# Crystals of two elements and their entropy at 298 K and transverse speed of sound

Here we look at 10 crystals of two elements. For each one, PBEsol calculations in VASP gave the entropy at 298 K and transverse speed of sound shown in the table.

| crystal | entropy at 298 K (J/(K·mol of atoms)) | transverse speed of sound (km/s) |
|---|---|---|
| MgTe (rock salt) | 39.68 | 2.6 |
| LiPt2 (cubic Laves) | 36.97 | 2.5 |
| SiSe2 (I-42d) | 33.27 | 1.9 |
| TiW2 (I4/mmm) | 31.81 | 2.1 |
| GeS2 (I-42d) | 29.68 | 2.1 |
| AlCl3 (R-3c) | 27.83 | 3.5 |
| RhS2 (Pa-3) | 27.06 | 3.1 |
| CrMo (CsCl type) | 25.88 | 3.6 |
| BeF2 (P3_121) | 18.11 | 3.0 |
| Be5Pt (F-43m) | 13.87 | 4.7 |

Among these crystals, Be5Pt has the lowest entropy at 298 K (13.87 J/(K·mol of atoms)) and MgTe the highest (39.68 J/(K·mol of atoms)). As a rule, the higher the entropy at 298 K, the lower the transverse speed of sound, though not without exceptions. An exception is MgTe: its entropy at 298 K is higher than that of TiW2 (39.68 J/(K·mol of atoms) against 31.81 J/(K·mol of atoms)), yet its transverse speed of sound is higher (2.6 km/s against 2.1 km/s).